Below are the density of states near the Fermi level and net spin moment per atom for 8 films that contain platinum, calculated with LDA as implemented in VASP.

```
crystal           crystal structure                    film  DOS within 0.2 eV of the Fermi level (states/eV per atom)  net moment per atom (μB)
Mn5Ga3Pt2(110)                    –  9 Å, Pt at the surface                                                       0.72                      1.43
Fe3CoNiPt(11-20)               P3m1                   7.9 Å                                                       1.11                      1.72
FeNi2Pt(110)                   Pmmm                   8.3 Å                                                       1.21                      1.07
FeCo2Pt(010)                   C2/m                   7.7 Å                                                       1.25                      1.59
CoPt(11-20)                    R-3m                   6.6 Å                                                       1.36                      1.10
Co2Pt3Ir(11-20)                   –  8 Å, Ir at the surface                                                       1.52                      0.74
Ni6Pt(100)                     C2/m                  14.9 Å                                                       1.74                      0.56
NiPt(11-20)                    R-3m                   5.3 Å                                                       1.93                      0.52
```

There is a general tendency for the density of states near the Fermi level to be lower where the net spin moment per atom is larger, with some exceptions. This does not hold for Fe3CoNiPt(11-20) and Mn5Ga3Pt2(110): the net spin moment per atom of Fe3CoNiPt(11-20) is larger (1.72 μB compared with 1.43 μB), but its density of states near the Fermi level is higher, 1.11 states/eV per atom against 0.72 states/eV per atom. Of all the entries, NiPt(11-20) shows the highest density of states near the Fermi level (1.93 states/eV per atom) and Mn5Ga3Pt2(110) the lowest (0.72 states/eV per atom).